## Films that contain silicon: work function, surface energy and density of states near the Fermi level

The table lists the work function, surface energy and density of states near the Fermi level of 9 films that contain silicon. All values were calculated with PBEsol in Quantum ESPRESSO.

```
crystal          crystal structure    film  work function (eV)  surface energy (J/m²)  DOS within 0.2 eV of the Fermi level (states/eV per atom)
Pt2SiGe(100)                Pmn2_1   9.1 Å                 4.9                   1.55                                                       0.37
CoAgSi4(11-20)                R-3m   7.6 Å                 4.8                   1.18                                                       0.30
CoNiSiGe(001)                 P2_1   9.0 Å                 4.7                   1.70                                                       0.65
NiSi2(110)                fluorite   7.6 Å                 4.7                   1.33                                                       0.27
V3Co2RuSi3(100)               Imm2   7.7 Å                 4.5                   2.12                                                       0.85
Si2GeC(100)                  P-4m2  12.2 Å                 4.4                   0.65                                                       0.13
TaWSi4(100)                   C2/m  16.0 Å                 4.3                   2.47                                                       0.42
Ta2NbSi6(001)                 C222   6.6 Å                 4.2                   2.63                                                       0.82
NbSi2(0001)                 P6_422  13.1 Å                 4.1                   2.52                                                       0.65
```

Ta2NbSi6(001) has the highest surface energy, with 2.63 J/m². Si2GeC(100) has the lowest, with 0.65 J/m². Crystals with a higher surface energy mostly have a higher density of states near the Fermi level as well. The tendency does not hold for NbSi2(0001) and V3Co2RuSi3(100). The surface energy of NbSi2(0001) is 2.52 J/m², that of V3Co2RuSi3(100) is 2.12 J/m². The density of states near the Fermi level of NbSi2(0001) is 0.65 states/eV per atom, that of V3Co2RuSi3(100) is 0.85 states/eV per atom, so it is lower for NbSi2(0001). 3 crystals in the table contain germanium. Their mean surface energy is 1.30 J/m². The mean for the others is 2.04 J/m².